This table holds calculated defect formation energy, maximum shift of a host atom and maximum gap near the Fermi level for 8 point defects in crystals that contain hafnium. The method is r2SCAN+D3(BJ), and the program is VASP 6.6.1.

| crystal | crystal structure | defect | defect formation energy (eV) | max. shift of a host atom (Å) | max. gap near the Fermi level (eV) |
|---|---|---|---|---|---|
| HfS2 | CdI2 type | S interstitial, cell of 28 atoms | 4.521 | 1.1 | 1.335 |
| Zr2HfS6 | P-3m1 | Hf-on-Zr antisite, cell of 36 atoms | -0.081 | 0.0 | 1.186 |
| HfPtS4 | C2/m | Pt vacancy, cell of 35 atoms | 4.803 | 0.3 | 0.981 |
| Hf2Se3S | P3m1 | Hf vacancy (next to 3 S and 3 Se), cell of 23 atoms | 7.120 | 1.2 | 0.868 |
| ZrHf2Se3S3 | P3m1 | Se interstitial, cell of 37 atoms | 1.795 | 1.2 | 0.859 |
| ZrHfSe2S2 | Pm | Hf interstitial, cell of 25 atoms | -1.262 | 0.2 | 0.655 |
| ZrHf2Se2S4 | C2/m | Zr interstitial, cell of 28 atoms | -1.557 | 0.1 | 0.510 |
| Hf2Pt2SeS7 | Cm | Hf interstitial, cell of 25 atoms | -2.522 | 1.8 | 0.389 |

The defect formation energy ranges from -2.522 eV for the Hf interstitial in Hf2Pt2SeS7 up to 7.120 eV for the Hf vacancy in Hf2Se3S. Crystals with a larger maximum gap near the Fermi level mostly have a higher defect formation energy too. Compare the S interstitial in HfS2 and the Hf vacancy in Hf2Se3S. The maximum gap near the Fermi level of the S interstitial in HfS2 is larger, 1.335 eV against 0.868 eV, but its defect formation energy is lower: 4.521 eV against 7.120 eV. Mean defect formation energy: -0.276 eV for the 4 crystals that contain zirconium, 3.481 eV for all others. The maximum gap near the Fermi level of the Hf vacancy in Hf2Se3S is 0.868 eV, that of the Se interstitial in ZrHf2Se3S3 0.859 eV, close to each other. Yet the defect formation energy is 7.120 eV for the Hf vacancy in Hf2Se3S and 1.795 eV for the Se interstitial in ZrHf2Se3S3. The defects are neutral, and their energies are for atoms exchanged with the pure elements.